## Crystals of space group Pm that contain silicon: volume per atom, formation energy and net spin moment per atom

Listed here are 6 crystals of space group Pm that contain silicon together with their volume per atom, formation energy and net spin moment per atom. The values were computed with PBE in VASP 6.6.1. The mean atomic mass in the table is not a result of the calculations. It follows directly from the chemical formula.

| crystal | volume per atom (Å³) | formation energy (eV/atom) | net moment per atom (μB) | mean atomic mass (u) |
|---|---|---|---|---|
| CoNi2RuSi4 | 12.5 | -0.53 | 0.034 | 48.72 |
| Co3IrSi4 | 12.3 | -0.57 | 0.060 | 60.17 |
| HfV2WSi4 | 14.6 | -0.35 | 0.079 | 72.07 |
| V3Co4NiSi4 | 11.9 | -0.52 | 0.141 | 46.63 |
| VCoPt2Si4 | 14.2 | -0.51 | 0.167 | 76.55 |
| Co2Pd4SiGe2 | 14.3 | -0.38 | 0.178 | 79.65 |

The largest volume per atom in the table is that of HfV2WSi4, at 14.6 Å³, and the smallest is that of V3Co4NiSi4, at 11.9 Å³. As a tendency, the crystals whose formation energy is higher also show a larger volume per atom. Against the tendency, V3Co4NiSi4 shows a higher formation energy than CoNi2RuSi4 (-0.52 eV/atom against -0.53 eV/atom) together with a smaller volume per atom (11.9 Å³ against 12.5 Å³).